Table of Fermi velocities for crystals that contain silver

For 9 crystals that contain silver I calculated the Fermi velocities with PBEsol, running the calculations in VASP 6.6.1. The table lists the results. The geometries were relaxed with PBE in a separate step before I ran these calculations. Unlike the other columns, the mean atomic mass needs no calculation beyond the formula.

| crystal | structure | mean atomic mass (u) | mean Fermi velocity (×10⁵ m/s) |
|---|---|---|---|
| AgAu | R-3m | 152.4 | 13.06 |
| AgHgPd2 | C2/m | 130.3 | 5.63 |
| AgAuPd2 | C2/m | 129.4 | 5.27 |
| In2AgSn | P4/mmm | 114.1 | 7.98 |
| In2Ag | I4/mmm | 112.5 | 11.49 |
| Ag2Ru | antifluorite | 105.6 | 2.66 |
| Ti2CuAg | P4mm | 66.8 | 3.78 |
| Li2AgSn | F-43m | 60.1 | 9.83 |
| Li2Ag | R3m | 40.6 | 8.74 |

Of all the crystals here, AgAu has the highest Fermi velocity (13.06 ×10⁵ m/s) and Ag2Ru the lowest Fermi velocity (2.66 ×10⁵ m/s). Knowing the Fermi velocity of a crystal in this table tells little about its mean atomic mass.